A table of longitudinal speed of sound, Young's modulus and density for crystals that contain nitrogen

Consider the 19 crystals that contain nitrogen in the table below, whose longitudinal speed of sound, Young's modulus and density have been obtained from PET-MAD-S 1.6 calculations run in UPET.

| crystal | longitudinal speed of sound (km/s) | Young's modulus (GPa) | density (g/cm³) |
|---|---|---|---|
| ScAl2GaN4 (P4mm) | 9.62 | 413.17 | 5.0 |
| ScTiN2 (Pmmn) | 9.79 | 410.56 | 4.8 |
| BeSiN2 (Pca2_1) | 11.11 | 371.21 | 3.2 |
| Zr4Hf4C3N5 (Cm) | 6.42 | 370.09 | 10.0 |
| Sc3AlInN5 (Cm) | 8.62 | 340.94 | 5.2 |
| Zr2HfTiN4 (C2/m) | 6.83 | 332.37 | 8.5 |
| ZrHf5N6 (P2/m) | 5.63 | 328.47 | 12.6 |
| Ti3TaAl2N2 (P3m1) | 6.91 | 275.39 | 6.3 |
| Y5InN6 (P2/m) | 6.87 | 251.20 | 6.2 |
| Hf2SnN4 (Imma) | 5.80 | 240.12 | 9.6 |
| Zr2SnN4 (Imma) | 7.22 | 233.25 | 6.3 |
| GaBSbN (Pmn2_1) | 5.93 | 187.38 | 6.1 |
| YGa3N4 (P-43m) | 6.57 | 171.34 | 5.7 |
| GaIn3N4 (P-43m) | 5.91 | 170.02 | 6.8 |
| YIn5N6 (P31m) | 5.48 | 128.00 | 6.5 |
| In4P3N (P-43m) | 4.77 | 78.89 | 5.2 |
| In4Sb3N (P-4m2) | 3.74 | 57.47 | 6.0 |
| Cu2SeC2SN2 (Pm) | 4.60 | 43.34 | 3.3 |
| H4NF (P6_3mc) | 6.18 | 14.77 | 1.0 |

As a rule, though not without exceptions, a higher longitudinal speed of sound goes together with a higher Young's modulus in this table. One exception is YGa3N4 compared with ZrHf5N6. Its longitudinal speed of sound of 6.57 km/s exceeds the 5.63 km/s of ZrHf5N6, while its Young's modulus of 171.34 GPa is lower than the 328.47 GPa of ZrHf5N6. For the 3 crystals that contain scandium, the Young's modulus averages 388.22 GPa, whereas the remaining crystals have a mean of 203.33 GPa. The Young's modulus is highest for ScAl2GaN4, at 413.17 GPa, and lowest for H4NF, at 14.77 GPa.

These results say nothing about whether each crystal can be made in practice, and a few of them exist so far only on paper.